Calculated defect formation energy and maximum shift of a host atom for carbon interstitials

The table below lists defect formation energy and maximum shift of a host atom for 10 carbon interstitials, all calculated with PET-OMAD-S in UPET.

| crystal | crystal structure | defect | defect formation energy (eV) | max. shift of a host atom (Å) |
|---|---|---|---|---|
| Hf2CN | C2/m | C interstitial, cell of 33 atoms | 4.874 | 1.35 |
| ZrHfTiN3 | P3m1 | C interstitial, cell of 25 atoms | 4.319 | 1.28 |
| Nb2CN | R-3m | C interstitial, cell of 29 atoms | 4.651 | 0.85 |
| TaNb3V2C6 | C2/m | C interstitial, cell of 37 atoms | 2.803 | 0.51 |
| BaPtSi3 | I4mm | C interstitial, cell of 26 atoms | 1.415 | 0.42 |
| BaAl2 | cubic Laves | C interstitial, cell of 25 atoms | 1.058 | 0.26 |
| MgAg | R-3m | C interstitial, cell of 33 atoms | 2.639 | 0.21 |
| Ti2InC | P6_3/mmc | C interstitial, cell of 33 atoms | 2.348 | 0.18 |
| ZnPd | R-3m | C interstitial, cell of 33 atoms | 3.051 | 0.15 |
| Zr | hcp | C interstitial, cell of 37 atoms | −1.618 | 0.02 |

On the whole, crystals with a higher defect formation energy also have a larger maximum shift of a host atom, though not every pair follows this. The C interstitial in ZnPd and the C interstitial in BaPtSi3 don't fit this. The defect formation energy of the C interstitial in ZnPd is higher (3.051 eV vs. 1.415 eV), but its maximum shift of a host atom of 0.15 Å is smaller than the 0.42 Å of the C interstitial in BaPtSi3. Same story for the C interstitial in Ti2InC versus the C interstitial in BaAl2. The defect formation energy of the C interstitial in Ti2InC is higher, 2.348 eV compared with 1.058 eV, but its maximum shift of a host atom is smaller, at 0.18 Å against 0.26 Å for the C interstitial in BaAl2. The C interstitial in Hf2CN comes out with the largest maximum shift of a host atom, 1.35 Å. The smallest maximum shift of a host atom belongs to the C interstitial in Zr, at 0.02 Å. Mean maximum shift of a host atom: 1.16 Å for the 3 crystals that contain nitrogen, 0.25 Å for all others. The defects are neutral, and their energies are for atoms exchanged with the pure elements.